The table below holds the density, Poisson's ratio, lattice parameter c and formation energy for 8 crystals of space group P4mm that contain ruthenium. All values are computed with r2SCAN in the unnamed code.

```
crystal    density (g/cm³)  Poisson's ratio  c (Å)  formation energy (eV/atom)
Al3CoNiRu            6.819             0.24  8.509                      −0.656
TaAlNiRu            10.952             0.36  6.017                      −0.479
TiTaAlRu             9.335             0.32  7.268                      −0.361
AlCuIrRu            12.172             0.31  6.333                      −0.207
CuPtIrRu            16.738             0.28  7.411                      −0.043
PtRhRu2             14.839             0.26  7.707                      −0.005
GaCoCuRu             9.862             0.32  5.759                       0.064
CuAgIrRu            13.618             0.29  7.551                       0.162
```

I find the highest Poisson's ratio for TaAlNiRu (0.36) and the lowest Poisson's ratio for Al3CoNiRu (0.24). On the whole, a higher Poisson's ratio goes with a smaller lattice parameter c in this table. Against this tendency, the lattice parameter c of TaAlNiRu (6.017 Å) is larger than that of GaCoCuRu (5.759 Å), although TaAlNiRu has a higher Poisson's ratio (0.36 against 0.32).